Listed here are 9 films with (100) faces together with their ionisation energy, band gap and electron affinity. The values were computed with HSE06@PBE in GPAW. The crystal structures had been relaxed beforehand with a different method, PBEsol.

```
crystal         crystal structure    film  ionisation energy (eV)  band gap (eV)  electron affinity (eV)
GeO2(100)                    Pbcn   4.3 Å                     9.5            3.7                     5.8
ZnCl2(100)                 Pna2_1   9.6 Å                     8.2            4.8                     3.4
ZnCd2SeS2(100)              I-4m2   4.1 Å                     6.2            2.9                     3.4
Ag2Se(100)                   Cmcm   6.9 Å                     5.8            1.9                     3.9
AlGa2As3(100)                Imm2   4.0 Å                     5.8            2.4                     3.4
Al2In3As5(100)               Imm2   4.2 Å                     5.7            2.2                     3.5
Al5AsP4(100)                  I-4  13.1 Å                     5.5            1.0                     4.5
Al5As4P(100)                  I-4  17.8 Å                     5.0            0.8                     4.2
Sr4As2O(100)               I4/mmm   9.6 Å                     3.0            1.0                     2.0
```

As a tendency, the crystals whose ionisation energy is higher also show a larger band gap. An exception is found in GeO2(100) and ZnCl2(100): the ionisation energy of GeO2(100) is higher (9.5 eV against 8.2 eV), but its band gap of 3.7 eV is smaller than the 4.8 eV of ZnCl2(100). The mean band gap is 1.5 eV among the 5 crystals that contain arsenic and 3.3 eV among the remainder.